### Computed density and volume per atom for crystals of space group Pmmm that contain platinum

The 12 crystals of space group Pmmm that contain platinum in the table were treated with PBE in VASP, and their density and volume per atom are given as calculated. The mean atomic mass is not a calculated result but follows directly from the chemical formula.

```
crystal      density (g/cm³)  mean atomic mass (u)  volume per atom (Å³)
Al7Co4Pt                 5.7                 51.64                15.066
Pt2RhIrO8               10.2                 67.77                11.047
PtIrO4                  11.2                 75.22                11.132
Fe3Ni7Pt2               11.1                 80.71                12.045
Fe2NiPt                 11.9                 91.37                12.712
Cu3Pt                   12.3                 96.43                13.011
Pd5Pt                   13.1                121.20                15.322
MnFePt2                 14.3                125.24                14.501
FeCo2Pt3                15.4                126.49                13.669
TaCuAgPt                14.0                136.86                16.198
AgPt                    15.2                151.48                16.512
AlAuPt10As2             16.9                166.04                16.353
```

Crystals with a higher mean atomic mass tend to have a larger volume per atom as well. Compared with Al7Co4Pt, Fe2NiPt has a higher mean atomic mass (91.37 u against 51.64 u) but a smaller volume per atom (12.712 Å³ against 15.066 Å³), contrary to the trend. The smallest volume per atom, 11.047 Å³, belongs to Pt2RhIrO8, and the largest, 16.512 Å³, to AgPt.